For 13 crystals of space group Pmn2_1 that contain germanium, the density of states near the Fermi level and lattice parameter c were calculated with PBEsol, using VASP, and are collected in the table that follows.

| crystal | DOS within 0.2 eV of the Fermi level (states/eV per atom) | c (Å) |
|---|---|---|
| AuIrGe2 | 0.321 | 6.14 |
| PdIrSiGe | 0.188 | 6.11 |
| PtIrSiGe | 0.142 | 6.09 |
| TiIrGe2 | 0.609 | 6.09 |
| NiIrGe2 | 0.186 | 6.04 |
| Pt2SiGe | 0.229 | 6.00 |
| CoAuSiGe | 0.374 | 5.96 |
| NiIrSiGe | 0.181 | 5.95 |
| GePb2C | 0.153 | 5.81 |
| CoNiSiGe | 0.346 | 5.80 |
| Zr2SiGe | 0.244 | 5.32 |
| SnGeSiC | 0.286 | 5.27 |
| TiPdGe2 | 0.353 | 5.24 |

The density of states near the Fermi level ranges from 0.142 states/eV per atom for PtIrSiGe to 0.609 states/eV per atom for TiIrGe2. No consistent connection between the lattice parameter c and the density of states near the Fermi level can be discerned in these data.